**Calculated volume per atom, elastic constant C12 and maximum zone-centre phonon frequency without LO shift of crystals that contain indium**

This table shows the volume per atom, elastic constant C12 and maximum zone-centre phonon frequency without LO shift of 13 crystals that contain indium. None of the values is measured: all were calculated in UPET with PET-MAD-S 1.6.

| crystal | structure | volume per atom (Å³) | C12 (GPa) | max. phonon at Γ, no LO shift (cm⁻¹) |
|---|---|---|---|---|
| Ca4InBi | P4mm | 33.65 | 21.02 | 213 |
| Ga2In4Sb3As3 | P3m1 | 29.73 | 31.04 | 251 |
| AlGa2In2As5 | R3m | 25.05 | 38.95 | 370 |
| In5AuS8 | F-43m | 22.80 | 65.35 | 361 |
| Al4In2As5N | P3m1 | 22.37 | 48.28 | 711 |
| GaIn4As3N2 | R3m | 21.71 | 49.85 | 579 |
| InCuAu | half-Heusler | 20.16 | 90.06 | 150 |
| MgZrInIr | F-43m | 18.04 | 110.05 | 283 |
| InCuAu2 | Heusler | 16.94 | 116.65 | 136 |
| InW3 | Fm-3m | 16.89 | 240.47 | 195 |
| V3InCu3Pd | P4mm | 13.79 | 111.06 | 280 |
| In2CN | P4/mmm | 13.12 | 116.95 | 477 |
| Y3ScIn4B4N12 | P3m1 | 12.47 | 70.22 | 1057 |

Among the crystals in the table, Ca4InBi has the largest volume per atom (33.65 Å³), and Y3ScIn4B4N12 has the smallest volume per atom (12.47 Å³). The volume per atom and the elastic constant C12 tend to move in opposite directions: where the volume per atom is larger, the elastic constant C12 is mostly lower. The tendency is not without exceptions. Compare InCuAu2 with Y3ScIn4B4N12: the volume per atom of InCuAu2, 16.94 Å³, is larger than the 12.47 Å³ of Y3ScIn4B4N12, and yet the elastic constant C12 of InCuAu2, 116.65 GPa, is higher than that of Y3ScIn4B4N12, 70.22 GPa. Although InCuAu2 and InW3 differ little in volume per atom (16.94 Å³ against 16.89 Å³), their elastic constants C12 are clearly apart: 116.65 GPa against 240.47 GPa. On average, the volume per atom is 25.50 Å³ for the 3 crystals that contain gallium and 19.02 Å³ for the rest.

These results do not establish that each crystal can be made. A few of them exist only as entries on paper.